Crystals that contain nickel: density and volume per atom

Below are 15 crystals that contain nickel with their density and volume per atom. The values come from SOGGA calculations run in VASP. Unlike the other columns, the mean atomic mass needs no calculation. The formula fixes it.

| crystal | mean atomic mass (u) | density (g/cm³) | volume per atom (Å³) |
|---|---|---|---|
| NiCu (WC type) | 61.12 | 9.49 | 10.693 |
| NiCu (P-3m1) | 61.12 | 9.46 | 10.731 |
| NiCu (P-6m2) | 61.12 | 9.44 | 10.748 |
| TaVNi6 (Pmm2) | 73.01 | 10.75 | 11.274 |
| CoNiSi2 (Pmn2_1) | 43.45 | 6.30 | 11.457 |
| CoNiSi2 (P2_1/m) | 43.45 | 6.28 | 11.487 |
| Mn3Ni7PdPt (Pmmm) | 73.10 | 10.50 | 11.558 |
| NiSi (Pnma) | 43.39 | 6.17 | 11.675 |
| AlGaNi2 (Heusler) | 53.52 | 7.61 | 11.683 |
| Al4CoNi2Cu (Pmmm) | 43.47 | 6.10 | 11.831 |
| Ni5PdGe3 (Amm2) | 68.64 | 9.50 | 12.004 |
| Al4CoNi2Ir (Pmmm) | 59.56 | 8.22 | 12.033 |
| V3Ni (Pm-3n) | 52.88 | 7.20 | 12.190 |
| NiCu2Sn (Amm2) | 76.12 | 9.62 | 13.139 |
| Nb2VNi (Ama2) | 73.86 | 8.39 | 14.627 |

Knowing the mean atomic mass of a crystal here says little about its volume per atom.